We calculated the maximum atomic spin moments of 14 crystals of space group P3m1 that contain sulfur with LDA, using VASP. The results are collected in the table. The calculations used structures that had first been relaxed with PBE+D3(BJ). The mean atomic mass is given by the formula of each crystal and was not computed.

| crystal | mean atomic mass (u) | max. spin moment of an atom (μB) |
|---|---|---|
| TaReSe2S2 | 98 | 0.000 |
| VMoTe3S | 94 | 0.569 |
| VWTe2S2 | 92 | 0.567 |
| TaReSeS3 | 90 | 0.000 |
| VSnSe3S | 73 | 1.060 |
| Zr3V2Se8S2 | 71 | 1.128 |
| V2Pt2TeS7 | 70 | 0.337 |
| V2Re2TeS7 | 69 | 0.021 |
| VReSeS3 | 69 | 0.001 |
| ZrVSe3S | 69 | 0.945 |
| VInSe2S2 | 65 | 0.622 |
| VMoTeS3 | 62 | 0.001 |
| VPSe2S2 | 51 | 0.347 |
| Ti2VSe2S4 | 48 | 0.652 |

Compare Zr3V2Se8S2 and V2Pt2TeS7. Their mean atomic mass is close (71 u against 70 u), their maximum atomic spin moment is not (1.128 μB against 0.337 μB). Knowing the mean atomic mass of a crystal in this table tells little about its maximum atomic spin moment. Averaged over the 4 crystals that contain rhenium, the maximum atomic spin moment is 0.006 μB. The remaining crystals give a mean of 0.623 μB.